The table below lists the calculated ionisation energy, electron affinity and minimum direct gap of 12 single layers, obtained with rVV10 in VASP.

| crystal | ionisation energy (eV) | electron affinity (eV) | minimum direct gap (eV) |
|---|---|---|---|
| InS | 6.47 | 5.0 | 1.59 |
| GeSnF4 | 6.47 | 2.6 | 4.08 |
| Sc2CCl2 | 6.08 | 5.2 | 1.16 |
| BN | 5.85 | 1.4 | 4.70 |
| AgBP2S6 | 5.82 | 4.6 | 1.26 |
| Al2Ge2Se5 | 5.47 | 5.3 | 1.04 |
| AlB3P4 | 5.43 | 4.9 | 0.60 |
| GeBiTe3 | 5.41 | 4.5 | 1.09 |
| SbSe2 | 5.25 | 4.2 | 1.33 |
| In2SiS3 | 5.22 | 3.0 | 2.25 |
| As2Te2S | 5.16 | 4.3 | 1.07 |
| SiTe2 | 5.13 | 4.0 | 1.20 |

There is a general trend for the electron affinity to be smaller where the minimum direct gap is larger. InS does not fit this tendency: its minimum direct gap is larger than that of As2Te2S (1.59 eV against 1.07 eV), yet its electron affinity is larger (5.0 eV against 4.3 eV). Sc2CCl2 and AlB3P4 also go against the tendency. With 1.16 eV, Sc2CCl2 has the larger minimum direct gap of the two (AlB3P4: 0.60 eV), but its electron affinity of 5.2 eV is larger than the 4.9 eV found for AlB3P4. The largest minimum direct gap in the table belongs to BN (4.70 eV), and the smallest to AlB3P4 (0.60 eV).